Crystals of three elements and their net spin moment per atom and mean nearest-neighbour distance

Calculations with PBE in the unnamed plane-wave code gave the net spin moment per atom and mean nearest-neighbour distance of 8 crystals of three elements. The table shows the results.

| crystal | structure | net moment per atom (μB) | mean nearest-neighbour distance (Å) |
|---|---|---|---|
| SrEuSe2 | P4/mmm | 1.7 | 3.105 |
| V3Cd8Pd | P4/mmm | 0.7 | 2.975 |
| KMn2As2 | I4/mmm | 0.8 | 2.599 |
| Al3FeCo | Cm | 0.4 | 2.472 |
| MgMnS2 | P-4m2 | 0.0 | 2.409 |
| CaFe2S4 | I4_1/amd | 0.0 | 2.379 |
| Ta3MoO8 | Cm | 0.2 | 1.967 |
| NbMnB4 | Pmmm | 0.0 | 1.937 |

In this table, the mean nearest-neighbour distance of SrEuSe2 is the largest, at 3.105 Å. That of NbMnB4 is the smallest, at 1.937 Å. Crystals with a larger mean nearest-neighbour distance mostly have a larger net spin moment per atom as well. MgMnS2 and Ta3MoO8 go against this trend. MgMnS2 has the larger mean nearest-neighbour distance of the two, 2.409 Å against 1.967 Å. Yet its net spin moment per atom is smaller: 0.0 μB against 0.2 μB.